Crystals that contain boron compared by band gaps

For 6 crystals that contain boron, the table gives band gaps. Everything in it was computed with LDA in ABINIT. Structural relaxation was done separately, with rev-vdW-DF2, before any of these values were calculated. The values for mean atomic mass follow from the formula alone and weren't calculated.

| crystal | mean atomic mass (u) | band gap (eV) |
|---|---|---|
| BSb (P6_3/mmc) | 66.28 | 0.000 |
| B2SbN3 (P6_3/mcm) | 30.90 | 0.272 |
| GaB3P2N2 (P3m1) | 24.01 | 0.745 |
| ScB2N3 (P6_3/mcm) | 18.10 | 0.836 |
| AlBN2 (P-3m1) | 16.45 | 1.941 |
| BN (wurtzite) | 12.41 | 5.039 |

The band gap ranges from 0.000 eV for BSb up to 5.039 eV for BN. Sorted by band gap, the crystals come out in precisely the opposite order to sorting by mean atomic mass, without a single exception.